Band gaps of crystals of space group I-42m

For 6 crystals of space group I-42m, the table gives the band gaps as calculated with DD-r2SCANH+SOC in the unnamed plane-wave code. The crystal structures used here are relaxed beforehand with r2SCAN. The formula gives the mean atomic mass, so no calculation enters it.

| crystal | band gap (eV) | mean atomic mass (u) |
|---|---|---|
| ZnGa2SiN4 | 4.5 | 36 |
| HfZnGa2N4 | 3.8 | 55 |
| ZnGa2GeN4 | 3.4 | 42 |
| Zn2AlAgSe4 | 2.6 | 73 |
| ZnGa2SnN4 | 2.2 | 47 |
| AlAgHg2Se4 | 0.9 | 106 |

At the top of the range for band gap stands ZnGa2SiN4 with 4.5 eV. At the bottom stands AlAgHg2Se4 with 0.9 eV. In most cases, a higher mean atomic mass goes together with a smaller band gap. Compare HfZnGa2N4 with ZnGa2GeN4: HfZnGa2N4 has the higher mean atomic mass, 55 u against 42 u, while its band gap of 3.8 eV is larger than the 3.4 eV of ZnGa2GeN4. Along ZnGa2SiN4 4.5 eV, ZnGa2GeN4 3.4 eV, ZnGa2SnN4 2.2 eV, where one element moves down its group, the band gap falls step by step.